Calculated with LDA in CP2K, the densities of states near the Fermi level of 12 crystals that contain germanium are collected in the table below. All geometries come from an earlier relaxation with PBE. The column for mean atomic mass follows from each formula and is not an output of the calculations.

| crystal | DOS within 0.2 eV of the Fermi level (states/eV per atom) | mean atomic mass (u) |
|---|---|---|
| Ge3SnPb2 (I-4m2) | 0.1 | 125.2 |
| TiMoSi2Ge2 (F222) | 0.5 | 57.5 |
| TiNiSiGe (Pmn2_1) | 0.3 | 51.8 |
| Si3GeC2 (Imm2) | 0.1 | 30.2 |
| CoNi3Si2Ge2 (Pm) | 0.3 | 54.6 |
| Ge2Sn (P-3m1) | 0.1 | 88.0 |
| Mn3Ni3GeP2 (P-6) | 0.6 | 52.8 |
| CoNiGe2 (Pmn2_1) | 0.4 | 65.7 |
| FeGe (P6/mmm) | 0.8 | 64.2 |
| TiVSi2Ge2 (F222) | 0.4 | 50.0 |
| Mn3GaFe3Ge (P4mm) | 0.9 | 59.3 |
| Sc2V2SiGe (P4mm) | 1.1 | 48.8 |

In this set, knowing the mean atomic mass of a crystal says little about its density of states near the Fermi level.